Calculated maximum atomic spin moment, mean nearest-neighbour distance, surface energy and work function for films with (11-20) faces

Using Quantum ESPRESSO, the maximum atomic spin moment, mean nearest-neighbour distance, surface energy and work function of the 9 films with (11-20) faces collected in this table were computed with PBEsol.

```
crystal        crystal structure   film  max. spin moment of an atom (μB)  mean nearest-neighbour distance (Å)  surface energy (J/m²)  work function (eV)
MnTe(11-20)             wurtzite  6.6 Å                               4.3                                 2.66                  0.372               4.662
KTiSe2(11-20)                R3m  5.6 Å                               0.2                                 2.66                  0.362               3.236
FeTe(11-20)            NiAs type  4.0 Å                               2.9                                 2.57                  0.653               4.885
CoPd(11-20)                 R-3m  9.2 Å                               2.1                                 2.48                  2.086               4.534
CoRh(11-20)              WC type  9.2 Å                               2.1                                 2.47                  2.744               4.587
CoAg(11-20)              WC type  5.3 Å                               1.8                                 2.40                  1.345               4.412
NiCu(11-20)                 R-3m  6.2 Å                               0.6                                 2.39                  2.421               4.610
Al2Co(11-20)           CdI2 type  5.5 Å                               1.1                                 2.36                  1.786               4.293
CoNiCu(11-20)               P3m1  3.7 Å                               1.9                                 2.33                  2.492               4.506
```

The crystals CoAg(11-20) and NiCu(11-20) have almost the same mean nearest-neighbour distance, 2.40 Å and 2.39 Å, but clearly different values of surface energy, 1.345 J/m² and 2.421 J/m². Moving to entries with a larger mean nearest-neighbour distance, one usually finds that the surface energy is lower. One deviation concerns CoRh(11-20) and Al2Co(11-20), where the mean nearest-neighbour distance is larger for CoRh(11-20) (2.47 Å, compared with 2.36 Å for Al2Co(11-20)) but the surface energy of CoRh(11-20) (2.744 J/m²) is higher than that of Al2Co(11-20) (1.786 J/m²).